### Crystals of three elements: computed Fermi velocity and density of states near the Fermi level

The following table holds the Fermi velocity and density of states near the Fermi level of 17 crystals of three elements. All values come from calculations with PW91 in FLEUR. The structures come from a prior relaxation with PBEsol.

```json
[
  {"crystal": "NbAlC2 (R-3m)", "mean Fermi velocity (×10⁵ m/s)": 6.767, "DOS within 0.2 eV of the Fermi level (states/eV per atom)": 0.18},
  {"crystal": "Cd2BiCl (R3m)", "mean Fermi velocity (×10⁵ m/s)": 3.889, "DOS within 0.2 eV of the Fermi level (states/eV per atom)": 0.21},
  {"crystal": "InCuAg (I4mm)", "mean Fermi velocity (×10⁵ m/s)": 11.917, "DOS within 0.2 eV of the Fermi level (states/eV per atom)": 0.25},
  {"crystal": "AlCuPt2 (P3m1)", "mean Fermi velocity (×10⁵ m/s)": 6.224, "DOS within 0.2 eV of the Fermi level (states/eV per atom)": 0.37},
  {"crystal": "Zr2NO (R-3m)", "mean Fermi velocity (×10⁵ m/s)": 7.129, "DOS within 0.2 eV of the Fermi level (states/eV per atom)": 0.39},
  {"crystal": "Zr2SN (R-3m)", "mean Fermi velocity (×10⁵ m/s)": 5.661, "DOS within 0.2 eV of the Fermi level (states/eV per atom)": 0.39},
  {"crystal": "LiGaPd2 (Heusler)", "mean Fermi velocity (×10⁵ m/s)": 6.396, "DOS within 0.2 eV of the Fermi level (states/eV per atom)": 0.44},
  {"crystal": "NbSF2 (P4/mmm)", "mean Fermi velocity (×10⁵ m/s)": 4.948, "DOS within 0.2 eV of the Fermi level (states/eV per atom)": 0.47},
  {"crystal": "InAuPd2 (P3m1)", "mean Fermi velocity (×10⁵ m/s)": 5.441, "DOS within 0.2 eV of the Fermi level (states/eV per atom)": 0.51},
  {"crystal": "TiNbGe2 (Cmmm)", "mean Fermi velocity (×10⁵ m/s)": 4.121, "DOS within 0.2 eV of the Fermi level (states/eV per atom)": 0.53},
  {"crystal": "HfTiC (R3m)", "mean Fermi velocity (×10⁵ m/s)": 3.225, "DOS within 0.2 eV of the Fermi level (states/eV per atom)": 0.58},
  {"crystal": "TiMoGe (P3m1)", "mean Fermi velocity (×10⁵ m/s)": 2.802, "DOS within 0.2 eV of the Fermi level (states/eV per atom)": 0.68},
  {"crystal": "CdAgO2 (R-3m)", "mean Fermi velocity (×10⁵ m/s)": 3.533, "DOS within 0.2 eV of the Fermi level (states/eV per atom)": 0.78},
  {"crystal": "Ti2AlRu (P4/mmm)", "mean Fermi velocity (×10⁵ m/s)": 2.642, "DOS within 0.2 eV of the Fermi level (states/eV per atom)": 0.92},
  {"crystal": "MnFe2Co (Immm)", "mean Fermi velocity (×10⁵ m/s)": 2.997, "DOS within 0.2 eV of the Fermi level (states/eV per atom)": 0.95},
  {"crystal": "Ni2WSn (Heusler)", "mean Fermi velocity (×10⁵ m/s)": 2.740, "DOS within 0.2 eV of the Fermi level (states/eV per atom)": 1.10},
  {"crystal": "NiCu2Ru (I4/mmm)", "mean Fermi velocity (×10⁵ m/s)": 1.926, "DOS within 0.2 eV of the Fermi level (states/eV per atom)": 1.14}
]
```

The density of states near the Fermi level spans from 0.18 states/eV per atom for NbAlC2 to 1.14 states/eV per atom for NiCu2Ru. Sorting by Fermi velocity, we find that the density of states near the Fermi level mostly falls as the Fermi velocity rises. LiGaPd2 departs from this tendency. Its Fermi velocity is higher than that of Cd2BiCl (6.396 ×10⁵ m/s against 3.889 ×10⁵ m/s), but its density of states near the Fermi level is higher (0.44 states/eV per atom against 0.21 states/eV per atom).